This table contains calculated values of the formation energy, elastic constant C13, band gap and elastic constant C11 for 16 crystals that contain bismuth. The calculations were made with PBE in GPAW.

| crystal | structure | formation energy (eV/atom) | C13 (GPa) | band gap (eV) | C11 (GPa) |
|---|---|---|---|---|---|
| AlWBi | I4mm | 0.468 | 74.7 | 0.000 | 228 |
| Ga2InBi3 | I-4m2 | -0.002 | 26.5 | 0.000 | 58 |
| Al3BiSb2 | I-4m2 | -0.091 | 33.5 | 0.681 | 87 |
| Al4BiSb3 | P-4m2 | -0.111 | 33.2 | 0.787 | 88 |
| NiPdBi2 | P-3m1 | -0.164 | 76.8 | 0.000 | 122 |
| Li5Bi | R32 | -0.284 | 9.4 | 0.000 | 17 |
| NaBi | P4/mmm | -0.307 | 13.2 | 0.000 | 72 |
| K6BiAs | P4/mmm | -0.315 | 11.0 | 0.287 | 26 |
| Li3Bi | P6_3/mmc | -0.542 | 2.0 | 0.437 | 65 |
| NaYBi | I4/mmm | -0.589 | 12.5 | 0.000 | 74 |
| Li6BiAs | P4/mmm | -0.601 | 26.8 | 0.490 | 86 |
| K2Ca2BiAs | P4mm | -0.770 | 13.3 | 0.968 | 39 |
| Zr2Rh2BiSb | R3m | -0.862 | 91.2 | 1.054 | 206 |
| Mg2CdBiCl3 | P4/mmm | -0.950 | 22.8 | 0.000 | 72 |
| LaTiBiO6 | P312 | -2.314 | 81.6 | 1.765 | 211 |
| Sc2AlBiO6 | R-3 | -2.646 | 62.0 | 2.843 | 298 |

Crystals with a higher elastic constant C11 tend to have a higher elastic constant C13 as well. NaYBi does not follow this tendency. Compared with Ga2InBi3, it has the higher elastic constant C11 (74 GPa against 58 GPa), but the lower elastic constant C13 (12.5 GPa against 26.5 GPa). Sc2AlBiO6 is also an exception. Although a higher elastic constant C11 is recorded for Sc2AlBiO6 than for Zr2Rh2BiSb (298 GPa vs. 206 GPa), a lower elastic constant C13 is obtained for it (62.0 GPa vs. 91.2 GPa). The mean elastic constant C13 is 12.7 GPa for the 3 crystals that contain lithium and 42.5 GPa for all others in the table.